I computed the mean nearest-neighbour distance and maximum atomic spin moment of 18 crystals that contain iron at the r2SCAN level with VASP 6.6.1, and the table below summarizes the values.

| crystal | mean nearest-neighbour distance (Å) | max. spin moment of an atom (μB) |
|---|---|---|
| Fe2Se3O9 (P6_3/m) | 1.74 | 4.1 |
| FeF3 (ReO3 type) | 1.93 | 4.4 |
| AlFe2O4 (Imma) | 1.93 | 4.0 |
| GaFeO3 (R3c) | 1.94 | 4.1 |
| Ta2FeO6 (P4_2/mnm) | 1.99 | 3.7 |
| FeCoNi6B4 (Amm2) | 2.10 | 2.7 |
| BaLaTiFeO6 (F-43m) | 2.13 | 4.1 |
| Ba2TaFeO6 (P4/mmm) | 2.15 | 4.0 |
| TlFeAg2S4 (I-4) | 2.38 | 3.7 |
| Fe4Co5Ni (P4/mmm) | 2.43 | 3.0 |
| Fe4Co3Ni (Cmmm) | 2.45 | 3.1 |
| Fe2Co2Ni (R3m) | 2.48 | 2.8 |
| FeNiCu5Pt (Amm2) | 2.52 | 3.2 |
| FeCu7 (Fm-3m) | 2.54 | 2.9 |
| ZrFeCo (Imma) | 2.59 | 2.5 |
| Fe3As (Cu3Au type) | 2.62 | 2.9 |
| FePt (R-3m) | 2.68 | 3.1 |
| Fe3Pd3Pt2 (P-4m2) | 2.69 | 3.3 |

As a rule, though with some exceptions, I find a smaller maximum atomic spin moment for crystals whose mean nearest-neighbour distance is larger. For Fe3Pd3Pt2 and FeCoNi6B4, the trend is reversed: Fe3Pd3Pt2 has the larger mean nearest-neighbour distance of the two (2.69 Å and 2.10 Å), but the maximum atomic spin moment of Fe3Pd3Pt2 (3.3 μB) is larger than that of FeCoNi6B4 (2.7 μB). For FeCoNi6B4 and BaLaTiFeO6 I obtain nearly equal mean nearest-neighbour distances (2.10 Å and 2.13 Å) but distinctly different maximum atomic spin moments, namely 2.7 μB and 4.1 μB.